Maximum shift of a host atom and outward shift of the neighbours in a set of point defects in crystals that contain sulfur

All of the numbers in the following table come from calculations with CHGNet 0.3.0+D3(BJ), run in the chgnet package. They give the maximum shift of a host atom and outward shift of the neighbours of 7 point defects in crystals that contain sulfur.

| crystal | crystal structure | defect | max. shift of a host atom (Å) | mean outward shift of neighbours (Å) |
|---|---|---|---|---|
| In4TeSeS2 | P3m1 | S-on-Te antisite (site 1 of 2), cell of 48 atoms | 0.20 | -0.203 |
| Ga2In2Se3S | R3m | Ga-on-In antisite (site 1 of 2), cell of 32 atoms | 0.32 | -0.146 |
| W2Se3S | P3m1 | Se vacancy (site 3 of 3), cell of 23 atoms | 0.04 | 0.005 |
| W2SeS3 | – | Se-on-S antisite (site 3 of 3), sheet, cell of 36 atoms | 0.03 | 0.005 |
| Mo2Se3S | P3m1 | S vacancy, cell of 23 atoms | 0.04 | 0.013 |
| GeSnSeS3 | P3m1 | Ge-on-Se antisite, cell of 24 atoms | 0.25 | 0.073 |
| WSeS | P6_3mc | S-on-W antisite, cell of 24 atoms | 0.12 | 0.104 |

If we compare the outward shift of the neighbours with the maximum shift of a host atom, no clear pattern appears in these data. Among the crystals listed, 3 contain tungsten. Their outward shift of the neighbours averages 0.038 Å, compared with -0.066 Å for the others. Reading down the column, we find that the outward shift of the neighbours is largest for the S-on-W antisite in WSeS, at 0.104 Å, and smallest for the S-on-Te antisite in In4TeSeS2, at -0.203 Å.